### Computed Poisson's ratio, longitudinal speed of sound and shear modulus for a set of crystals of space group P-43m

Calculated Poisson's ratio, longitudinal speed of sound and shear modulus are given below for 7 crystals of space group P-43m. All values were obtained with r2SCAN+D3(BJ) using VASP 6.6.1.

```
crystal,Poisson's ratio,longitudinal speed of sound (km/s),shear modulus (GPa)
AlIn3N4,0.3132,6.27,67.7
Al4Sb3P,0.2627,5.37,36.4
Al4Sb3As,0.2618,5.12,35.1
Ga3AlN4,0.2656,8.13,115.5
Al4PN3,0.2586,9.89,96.0
Al4As3P,0.2605,6.50,47.1
Al4SbAs3,0.2585,5.71,41.5
```

Of the crystals listed, Ga3AlN4 has the highest shear modulus (115.5 GPa) and Al4Sb3As the lowest (35.1 GPa). Crystals with a higher longitudinal speed of sound generally have a higher shear modulus as well, though not without exception. Compare Al4PN3 and Ga3AlN4: the longitudinal speed of sound is higher for Al4PN3 (9.89 km/s as opposed to 8.13 km/s), yet the shear modulus of Al4PN3 is lower, at 96.0 GPa against 115.5 GPa. The 3 crystals that contain nitrogen have a mean shear modulus of 93.1 GPa. For the remainder the mean is 40.0 GPa.